## Crystals that contain nitrogen: calculated effective hole mass and mean nearest-neighbour distance

What follows is a table of 6 crystals that contain nitrogen with their effective hole mass and mean nearest-neighbour distance, each value calculated with vdW-DF3-opt2 in Quantum ESPRESSO.

| crystal | hole mass (mₑ) | mean nearest-neighbour distance (Å) |
|---|---|---|
| Al4PN3 (Pm-3m) | 0.43 | 2.1925 |
| Al3B3SbP2N3 (P31m) | 0.44 | 1.8033 |
| Si5SnN8 (I-4) | 1.34 | 1.7630 |
| Sc2AlB3N6 (P31m) | 1.36 | 1.6758 |
| H4C9N2O (C2/m) | 1.81 | 1.2137 |
| H4CN2O (P2_12_12) | 2.87 | 1.0912 |

Sorted by effective hole mass, the crystals come out in exactly the reverse of their order by mean nearest-neighbour distance, without a single exception.